**Summary: elastic constant C13 and shear modulus of crystals that contain silver**

I calculated the elastic constant C13 and shear modulus of 13 crystals that contain silver with PET-OMAD-S, using UPET 0.3.1, and the values are collected below.

```json
[
  {"crystal": "Cs2YAgI6", "structure": "P4/mmm", "C13 (GPa)": 7.39, "shear modulus (GPa)": 6.6},
  {"crystal": "Mg2Ag", "structure": "P6_3/mmc", "C13 (GPa)": 26.60, "shear modulus (GPa)": 9.3},
  {"crystal": "NaAgCl2", "structure": "P3m1", "C13 (GPa)": 28.12, "shear modulus (GPa)": 12.1},
  {"crystal": "Ag3As", "structure": "P6_3/mmc", "C13 (GPa)": 59.29, "shear modulus (GPa)": 12.4},
  {"crystal": "MgAg2SnS4", "structure": "I-42m", "C13 (GPa)": 49.73, "shear modulus (GPa)": 17.6},
  {"crystal": "Ba2Ag2CS", "structure": "P-6m2", "C13 (GPa)": 33.40, "shear modulus (GPa)": 18.6},
  {"crystal": "Cu2AgAuSn2", "structure": "I4mm", "C13 (GPa)": 76.43, "shear modulus (GPa)": 20.4},
  {"crystal": "Ca4Ag2PbBi", "structure": "R-3m", "C13 (GPa)": 23.12, "shear modulus (GPa)": 21.2},
  {"crystal": "Lu4Ag2AuIr", "structure": "R-3m", "C13 (GPa)": 70.31, "shear modulus (GPa)": 35.9},
  {"crystal": "AlAg8", "structure": "I4/mmm", "C13 (GPa)": 96.93, "shear modulus (GPa)": 38.4},
  {"crystal": "AlCuAg", "structure": "R3m", "C13 (GPa)": 82.74, "shear modulus (GPa)": 43.7},
  {"crystal": "Cu2AgPd", "structure": "P4/mmm", "C13 (GPa)": 137.32, "shear modulus (GPa)": 48.6},
  {"crystal": "HfAg", "structure": "P4/nmm", "C13 (GPa)": 95.21, "shear modulus (GPa)": 54.5}
]
```

Most crystals with a higher shear modulus also have a higher elastic constant C13. This does not hold for Ca4Ag2PbBi and Ag3As. With 21.2 GPa against 12.4 GPa, Ca4Ag2PbBi has the higher shear modulus, yet its elastic constant C13 is lower: 23.12 GPa against 59.29 GPa. The highest shear modulus I found is that of HfAg (54.5 GPa). The lowest shear modulus is that of Cs2YAgI6 (6.6 GPa).